# Work function and density of states near the Fermi level of single layers

Below are 9 single layers with their work function and density of states near the Fermi level. I computed every value in VASP 6.6.1 at the LDA level. I took the crystal structures as relaxed with r2SCAN and did not relax them again.

```
crystal	work function (eV)	DOS within 0.2 eV of the Fermi level (states/eV per atom)
CdWMoO6	4.9	0.4
Hf4Te5Se3	5.0	0.2
Zr4Te5Se3	5.1	0.2
Ti4Te5Se3	5.2	0.4
NbWTe4	5.3	0.7
NbSnTe4	5.3	0.7
NbMoTe4	5.3	0.8
ZrHfSn2Te8	5.3	0.4
NbTeSe	5.5	1.0
```

I find the largest work function for NbTeSe (5.5 eV) and the smallest work function for CdWMoO6 (4.9 eV). Crystals with a higher density of states near the Fermi level mostly have a larger work function as well.

This does not hold for CdWMoO6 and Zr4Te5Se3: CdWMoO6 has the higher density of states near the Fermi level of the two, 0.4 states/eV per atom against 0.2 states/eV per atom, and still the smaller work function, 4.9 eV against 5.1 eV. Averaged over the 4 crystals that contain niobium, the work function is 5.3 eV. For the rest it is 5.1 eV.